# Results for crystals of three elements: elastic constant C12, elastic constant C13 and maximum zone-centre phonon frequency without LO shift

We calculate elastic constant C12, elastic constant C13 and maximum zone-centre phonon frequency without LO shift for 13 crystals of three elements with PET-OMAD-S, using UPET 0.3.1, and list them below.

```
crystal,structure,C12 (GPa),C13 (GPa),"max. phonon at Γ, no LO shift (cm⁻¹)"
Cs2PtC2,P-3m1,20.4,10,1788.0
MgZnTe2,P-4m2,20.7,35,270.1
In2PN,P-4m2,36.1,70,443.8
CdPb2Se3,P-3m1,40.0,44,143.1
BaAuSb,P6_3/mmc,44.3,26,139.7
LaPO4,I4_1/amd,49.6,65,988.1
MgGeN2,R3m,97.9,61,810.8
NaRhO2,R-3m,98.1,71,510.7
Al2CuPd,P-3m1,124.1,94,273.1
TiMoN2,P-3m1,161.3,202,587.4
Re3Sb2S3,P-62m,180.0,105,400.2
TaMo3N4,P-3m1,208.0,214,614.1
InBN2,R3m,268.1,110,1147.7
```

The maximum zone-centre phonon frequency without LO shift is highest for Cs2PtC2, at 1788.0 cm⁻¹, and lowest for BaAuSb, at 139.7 cm⁻¹. The table shows no consistent connection between maximum zone-centre phonon frequency without LO shift and elastic constant C13.